Screening of crystals of space group Cmmm that contain carbon: maximum zone-centre phonon frequency without LO shift and lattice parameter a

Calculations with PBEsol in the unnamed plane-wave code provided the maximum zone-centre phonon frequency without LO shift and lattice parameter a of 8 crystals of space group Cmmm that contain carbon, which are presented in the following table.

```
crystal  max. phonon at Γ, no LO shift (cm⁻¹)   a (Å)
CaMgC4                                 1946.7  5.5185
SrMgC4                                 1932.1  5.5653
BaMgC4                                 1903.2  5.6640
TiWC                                    815.8  6.9580
Zr3VC4                                  729.4  6.4267
Ta3NbC4                                 683.5  6.2871
Hf4C3O                                  679.0  6.5100
Zr4C3O                                  648.0  6.5874
```

The highest maximum zone-centre phonon frequency without LO shift in the table belongs to CaMgC4, with 1946.7 cm⁻¹. At the other end of the range lies Zr4C3O, with 648.0 cm⁻¹. In the majority of cases, the crystals of larger lattice parameter a are those of lower maximum zone-centre phonon frequency without LO shift. One departure from the trend concerns TiWC and Ta3NbC4. With 6.9580 Å against 6.2871 Å, TiWC has the larger lattice parameter a, but its maximum zone-centre phonon frequency without LO shift (815.8 cm⁻¹) is higher than that of Ta3NbC4 (683.5 cm⁻¹). Averaged over the 3 crystals that contain magnesium, the maximum zone-centre phonon frequency without LO shift is 1927.3 cm⁻¹. The remaining crystals average 711.1 cm⁻¹. Moving down the group for the element that varies gives CaMgC4 1946.7 cm⁻¹, SrMgC4 1932.1 cm⁻¹, BaMgC4 1903.2 cm⁻¹, with a decrease in maximum zone-centre phonon frequency without LO shift at every step.